Table of calculated density, formation energy and volume per atom for crystals of space group I4/mmm

For 11 crystals of space group I4/mmm, the density, formation energy and volume per atom given in the table were obtained from MACE-MPA-0+D3(BJ) calculations performed with MACE 0.3.16.

```json
[
  {"crystal": "HfSn2O6", "density (g/cm³)": 8.7, "formation energy (eV/atom)": -2.395, "volume per atom (Å³)": 10.8},
  {"crystal": "Nb2PbAs2O9", "density (g/cm³)": 6.2, "formation energy (eV/atom)": -1.922, "volume per atom (Å³)": 13.1},
  {"crystal": "Nb2PbSb2O9", "density (g/cm³)": 6.9, "formation energy (eV/atom)": -2.039, "volume per atom (Å³)": 13.4},
  {"crystal": "GaO", "density (g/cm³)": 5.3, "formation energy (eV/atom)": -1.695, "volume per atom (Å³)": 13.6},
  {"crystal": "Nb2PbBi2O9", "density (g/cm³)": 8.2, "formation energy (eV/atom)": -2.112, "volume per atom (Å³)": 13.8},
  {"crystal": "Sr2PbO4", "density (g/cm³)": 6.5, "formation energy (eV/atom)": -2.221, "volume per atom (Å³)": 16.4},
  {"crystal": "NaAgO", "density (g/cm³)": 4.7, "formation energy (eV/atom)": -0.905, "volume per atom (Å³)": 17.4},
  {"crystal": "Ca4As2O", "density (g/cm³)": 3.5, "formation energy (eV/atom)": -1.836, "volume per atom (Å³)": 22.4},
  {"crystal": "Ca4Sb2O", "density (g/cm³)": 4.0, "formation energy (eV/atom)": -1.747, "volume per atom (Å³)": 25.1},
  {"crystal": "Sr2Ca2As2O", "density (g/cm³)": 3.9, "formation energy (eV/atom)": -1.651, "volume per atom (Å³)": 25.5},
  {"crystal": "Ba4Sb2O", "density (g/cm³)": 5.4, "formation energy (eV/atom)": -1.570, "volume per atom (Å³)": 35.8}
]
```

In general, a higher formation energy goes along with a lower density in this set. For Ba4Sb2O and Ca4As2O the tendency does not hold. With −1.570 eV/atom, the formation energy of Ba4Sb2O is higher than the −1.836 eV/atom of Ca4As2O, yet its density, 5.4 g/cm³, is higher than 3.5 g/cm³. The series Nb2PbAs2O9 −1.922 eV/atom, Nb2PbSb2O9 −2.039 eV/atom, Nb2PbBi2O9 −2.112 eV/atom shows a formation energy that decreases with every step down the group of the changing element. Among the crystals in the table, NaAgO has the highest formation energy (−0.905 eV/atom), whereas HfSn2O6 has the lowest (−2.395 eV/atom).

It should be kept in mind that calculations of this kind leave open whether every one of these crystals can be made, as some exist only on paper.